Results for crystals of two elements: transverse speed of sound, mean nearest-neighbour distance, density and elastic constant C11

Using SevenNet at the SevenNet-0 level, the transverse speed of sound, mean nearest-neighbour distance, density and elastic constant C11 were computed for 15 crystals of two elements, and the table below reports them.

```
crystal,structure,transverse speed of sound (km/s),mean nearest-neighbour distance (Å),density (g/cm³),C11 (GPa)
SiC,zinc blende,6.128,1.896,3.2,303
NbN,I4_1md,4.242,2.248,8.0,559
BaF2,fluorite,2.361,2.717,4.7,97
CoRh,WC type,2.322,2.574,10.7,213
Nb2Se5,I4/mmm,2.098,2.466,3.4,85
TiPt3,Cu3Au type,1.833,2.795,17.0,300
Ta2Mo3,I4/mmm,1.804,2.762,12.9,295
ZrRu,CsCl type,1.728,2.843,9.0,215
ZnTe,zinc blende,1.702,2.678,5.4,56
MnPd,P4/mmm,1.594,2.712,8.8,151
ZrMn2,cubic Laves,1.477,2.630,7.7,204
ScAg,CsCl type,1.467,2.984,6.2,84
PdAs2,Pa-3,1.319,2.485,7.5,132
In2Au,antifluorite,0.953,2.897,9.5,60
PdSe2,Pa-3,0.866,2.539,7.2,83
```

Across the table, crystals with a higher elastic constant C11 mostly have a higher transverse speed of sound as well, although the link is not strict. The comparison between ZrRu and BaF2 departs from this pattern, since ZrRu has the higher elastic constant C11, 215 GPa against 97 GPa, while its transverse speed of sound is lower, 1.728 km/s against 2.361 km/s. A similar elastic constant C11, 303 GPa for SiC and 300 GPa for TiPt3, does not lead to a similar transverse speed of sound here: the values are 6.128 km/s and 1.833 km/s.